Calculated band gaps for crystals that contain tin

Values of band gaps for 9 crystals that contain tin. They were calculated in the unnamed plane-wave code with LDA. Mean atomic mass comes from the formula alone, not from the calculations.

| crystal | structure | mean atomic mass (u) | band gap (eV) |
|---|---|---|---|
| SrSnO3 | I4/mcm | 51 | 2.2 |
| SnO2 | Pm | 50 | 1.1 |
| SnO2 | Pa-3 | 50 | 1.1 |
| SnS2 | P6_3mc | 61 | 0.8 |
| SnO2 | Pnma | 50 | 0.7 |
| ZnSnN2 | Pna2_1 | 53 | 0.3 |
| SnI4 | P-43m | 125 | 0.1 |
| PdSn4 | Ccce | 116 | 0.0 |
| GeSn2 | fluorite | 103 | 0.0 |

- There is a tendency here. Crystals with a higher mean atomic mass usually have a smaller band gap.
- Compare SrSnO3 with SnO2 (Pnma). SrSnO3 has the higher mean atomic mass (51 u against 50 u), but its band gap is larger (2.2 eV against 0.7 eV).
- For SrSnO3 and SnO2 (Pa-3), the mean atomic mass is close (51 u, 50 u). The band gap is 2.2 eV for SrSnO3 and 1.1 eV for SnO2 (Pa-3).